In SevenNet, with SevenNet-0, the density and mean nearest-neighbour distance were calculated for 6 crystals of space group Ia-3 that contain oxygen, and the table reports the results. From the formula alone follows the mean atomic mass, which is therefore not a calculated quantity.

| crystal | density (g/cm³) | mean atomic mass (u) | mean nearest-neighbour distance (Å) |
|---|---|---|---|
| In2O3 | 6.754 | 55.5 | 2.17 |
| Y2O3 | 4.893 | 45.2 | 2.27 |
| Mn2O3 | 4.721 | 31.6 | 1.97 |
| V2O3 | 4.519 | 30.0 | 2.01 |
| Sc2O3 | 3.763 | 27.6 | 2.10 |
| Al2O3 | 3.756 | 20.4 | 1.88 |

The largest mean nearest-neighbour distance in the table belongs to Y2O3 (2.27 Å), the smallest to Al2O3 (1.88 Å). Crystals with a higher mean atomic mass mostly have a larger mean nearest-neighbour distance as well. The tendency does not hold for Mn2O3 and Sc2O3. Of the two, Mn2O3 has the higher mean atomic mass (31.6 u against 27.6 u), while its mean nearest-neighbour distance is smaller: 1.97 Å against 2.10 Å.